# Defect formation energy and maximum shift of a host atom of hydrogen interstitials

For 11 hydrogen interstitials, defect formation energy and maximum shift of a host atom were computed using SevenNet-l3i5 in SevenNet, and the results are collected below.

| crystal | crystal structure | defect | defect formation energy (eV) | max. shift of a host atom (Å) |
|---|---|---|---|---|
| Sc4Al3InN8 | C2/m | H interstitial, cell of 49 atoms | 0.7 | 0.29 |
| TiO2 | P4_2/mnm | H interstitial, cell of 25 atoms | 0.2 | 0.27 |
| C | P6_3/mmc | H interstitial, cell of 73 atoms | 3.6 | 0.26 |
| Zr2As3Se | P4mm | H interstitial, cell of 25 atoms | 0.7 | 0.03 |
| Al3GaO6 | R3 | H interstitial, cell of 41 atoms | 2.2 | 0.21 |
| Ge3N4 | P6_3/m | H interstitial, cell of 29 atoms | 0.7 | 0.30 |
| Te | P3_121 | H interstitial, cell of 28 atoms | 0.6 | 0.45 |
| Ba2ScTaO6 | P4/mmm | H interstitial, cell of 31 atoms | 3.0 | 0.10 |
| Ag | fcc | H interstitial, cell of 28 atoms | 0.5 | 0.02 |
| Sn | fcc | H interstitial, cell of 28 atoms | 0.7 | 0.15 |
| MoN | P6_3mc | H interstitial, cell of 33 atoms | 1.8 | 0.13 |

The defect formation energy ranges from 0.2 eV for the H interstitial in TiO2 to 3.6 eV for the H interstitial in C. Plotted against each other, maximum shift of a host atom and defect formation energy show no clear pattern for these crystals.